# Computed lattice parameter b, band gap and shear modulus: crystals of space group Pm that contain phosphorus

Each row of the table below is one of 9 crystals of space group Pm that contain phosphorus. The columns give the lattice parameter b, band gap and shear modulus, which we calculated with PBE in VASP.

```json
[
  {"crystal": "Al4AsP3", "b (Å)": 3.9267, "band gap (eV)": 0.5, "shear modulus (GPa)": 41},
  {"crystal": "Al2In2SbAs2P", "b (Å)": 4.2386, "band gap (eV)": 0.3, "shear modulus (GPa)": 31},
  {"crystal": "Al3GaSb2AsP", "b (Å)": 4.1856, "band gap (eV)": 0.3, "shear modulus (GPa)": 35},
  {"crystal": "Al4As3P", "b (Å)": 4.0185, "band gap (eV)": 0.3, "shear modulus (GPa)": 37},
  {"crystal": "AlIn3As3P", "b (Å)": 4.2518, "band gap (eV)": 0.2, "shear modulus (GPa)": 30},
  {"crystal": "Al3InP2N2", "b (Å)": 3.5842, "band gap (eV)": 0.0, "shear modulus (GPa)": 57},
  {"crystal": "In4Sb2AsP", "b (Å)": 4.4903, "band gap (eV)": 0.0, "shear modulus (GPa)": 21},
  {"crystal": "Al2In2Sb2AsP", "b (Å)": 4.3258, "band gap (eV)": 0.0, "shear modulus (GPa)": 27},
  {"crystal": "Al2Ga2Sb2AsP", "b (Å)": 4.1891, "band gap (eV)": 0.0, "shear modulus (GPa)": 33}
]
```

Of all the crystals, Al3InP2N2 had the highest shear modulus (57 GPa), while In4Sb2AsP had the lowest (21 GPa). We ranked the crystals twice, once by shear modulus and once by lattice parameter b. One ranking was the other turned upside down. We split the table into two groups. The 5 crystals that contain antimony had a mean shear modulus of 29 GPa, and the rest had a mean of 41 GPa. The band gaps we obtained with PBE are likely to be smaller than measured band gaps, since this is usually the case for PBE.